**Calculated work function, net spin moment per atom, mean nearest-neighbour distance and density of states near the Fermi level of films with (110) faces that contain oxygen**

Given: the work function, net spin moment per atom, mean nearest-neighbour distance and density of states near the Fermi level of 13 films with (110) faces that contain oxygen, as calculated with PBEsol in the unnamed plane-wave code.

```
crystal,crystal structure,film,work function (eV),net moment per atom (μB),mean nearest-neighbour distance (Å),DOS within 0.2 eV of the Fermi level (states/eV per atom)
Ce2Eu3O5(110),–,"9 Å, Ce at the surface",2.44,2.382,2.3958,1.687
Ti8Mn4C3O3(110),–,"7 Å, Mn at the surface",3.60,0.614,2.0163,0.793
Ti8V4C3O3(110),–,"7 Å, V at the surface",3.49,0.406,2.0367,0.751
Ti8Cr4C3O3(110),–,"7 Å, Cr at the surface",3.61,0.540,2.0256,0.650
NiCuO4(110),Imma,7.9 Å,6.71,0.100,1.8225,0.557
Ti9Se4O14(110),–,"12 Å, Se at the surface",4.39,0.031,1.9566,0.475
V4SeO7(110),–,"13 Å, Se at the surface",5.13,0.333,1.9145,0.463
NbVO4(110),I4_1md,9.4 Å,5.27,0.333,1.8941,0.421
VO2(110),P4_2/mnm,12.8 Å,5.41,0.332,1.8292,0.371
Mg3CuO4(110),–,"12 Å, Cu at the surface",5.99,0.087,2.0508,0.369
Mg3CoO4(110),–,"12 Å, Co at the surface",4.81,0.375,2.0556,0.325
Mg5Ni2O7(110),–,"10 Å, Ni at the surface",5.62,0.286,2.0350,0.313
Ti3SO5(110),–,"10 Å, S at the surface",5.86,0.019,1.9643,0.178
```

The density of states near the Fermi level ranges from 0.178 states/eV per atom for Ti3SO5(110) to 1.687 states/eV per atom for Ce2Eu3O5(110). Crystals with a larger work function mostly have a lower density of states near the Fermi level. An exception: NiCuO4(110) has a larger work function than Mg3CoO4(110) (6.71 eV against 4.81 eV), and still its density of states near the Fermi level of 0.557 states/eV per atom is higher than that of Mg3CoO4(110), 0.325 states/eV per atom.